For 14 crystals of three elements, I calculated the densities of states near the Fermi level with PBEsol as implemented in VASP. The results are collected in the following table. All calculations used structures that had previously been relaxed with PBE. Note on the mean atomic mass: it follows from the formula and does not depend on the calculations.

| crystal | structure | mean atomic mass (u) | DOS within 0.2 eV of the Fermi level (states/eV per atom) |
|---|---|---|---|
| Hg2TeS | R-3m | 140 | 0.56 |
| BaZrTe3 | P6_3/mmc | 122 | 0.40 |
| BaPd2As2 | C2/m | 100 | 0.47 |
| NiPtGe2 | Pmc2_1 | 100 | 0.30 |
| In2TeS | R-3m | 97 | 0.51 |
| LiZn2Tl | I4/mmm | 86 | 0.32 |
| Al6CuPt2 | P-3m1 | 68 | 0.34 |
| ZrCo6Mo | Pmm2 | 68 | 1.19 |
| CrWN2 | P-3m1 | 66 | 0.69 |
| LiFeAs | P4/nmm | 46 | 0.61 |
| Ti4CS | I-4m2 | 39 | 0.57 |
| Si3SnC2 | P3m1 | 38 | 0.10 |
| TiNbO4 | Cmmm | 34 | 0.59 |
| LiNiO2 | I4_1/amd | 24 | 0.33 |

For these crystals, knowing the density of states near the Fermi level says little about the mean atomic mass. I obtain the highest density of states near the Fermi level for ZrCo6Mo, with 1.19 states/eV per atom, and the lowest for Si3SnC2, with 0.10 states/eV per atom.